Calculated bulk modulus, shear modulus and formation energy of crystals that contain titanium

This table gives calculated values of the bulk modulus, shear modulus and formation energy for 12 crystals that contain titanium, with every calculation done in SevenNet 0.13.0 at the SevenNet-l3i5 level.

```
crystal     structure  bulk modulus (GPa)  shear modulus (GPa)  formation energy (eV/atom)
Ti2N2O         I4/mmm                 180                30.27                     -1.9647
BaTiSb2        I4/mmm                  40                16.29                     -0.6857
TiSnPb2O6        P4mm                  98                47.34                     -1.8450
Mg2TiGeO6          R3                 165                79.64                     -2.5156
YScTi2O7           C2                 125                40.50                     -3.3136
HfTi2Pb3O9       Pmm2                  65                28.67                     -2.3970
TiTaMoSi6          P2                 176                64.18                     -0.5151
TiN         rock salt                 290               140.20                     -1.7830
TiCrAsC           R3m                 175                63.23                     -0.6073
Lu4Ti3O12         R-3                 159                85.88                     -3.3501
Ti2NbCN2         Immm                 282               151.18                     -1.2814
Ti3GaO6            R3                 187                45.19                     -2.5861
```

The two ends of the range of formation energy are TiTaMoSi6, with the highest formation energy of -0.5151 eV/atom, and Lu4Ti3O12, with the lowest formation energy of -3.3501 eV/atom. For these crystals, the bulk modulus and the formation energy vary without any clear connection to each other. Among the 7 crystals that contain oxygen, the formation energy averages -2.5674 eV/atom, whereas the other crystals average -0.9745 eV/atom.

These calculations cannot tell whether every one of these crystals can be produced, and some of them are known only as hypothetical structures.